# Table of mean nearest-neighbour distance and bulk modulus for crystals that contain titanium

Calculations with rigid-ion Morse in LAMMPS 22 Jul 2025 gave the mean nearest-neighbour distance and bulk modulus of the 11 crystals that contain titanium shown below.

```
crystal       structure  mean nearest-neighbour distance (Å)  bulk modulus (GPa)
BaCaTi2O6         Fm-3m                                 2.13              168.41
BaCa3Ti4O12       Im-3m                                 2.10              172.87
Ba2ZrTiO6        P4/mmm                                 2.18              170.71
Ba3ZrTi2O9        P-3m1                                 2.17              166.33
Ti3GeO8            C2/m                                 1.92              239.32
TiZn2Ni2SiO8       Imm2                                 1.81              177.27
CaMgTi2O6          Imm2                                 2.00              185.90
TiSiSn2O8          Immm                                 1.89              238.02
Ca2TiSnO6        P4/mmm                                 2.10              166.71
Ti2Sn3O10      P4_2/mnm                                 1.98              218.99
Sr2TiSnO6        P4/mmm                                 2.14              161.70
```

The mean nearest-neighbour distance ranges from 1.81 Å for TiZn2Ni2SiO8 to 2.18 Å for Ba2ZrTiO6. The mean nearest-neighbour distance and the bulk modulus broadly move in opposite directions across the table. The trend does not hold for Ba2ZrTiO6 against Ca2TiSnO6. Although Ba2ZrTiO6 has a larger mean nearest-neighbour distance, 2.18 Å compared with 2.10 Å, its bulk modulus of 170.71 GPa is higher than the 166.71 GPa of Ca2TiSnO6.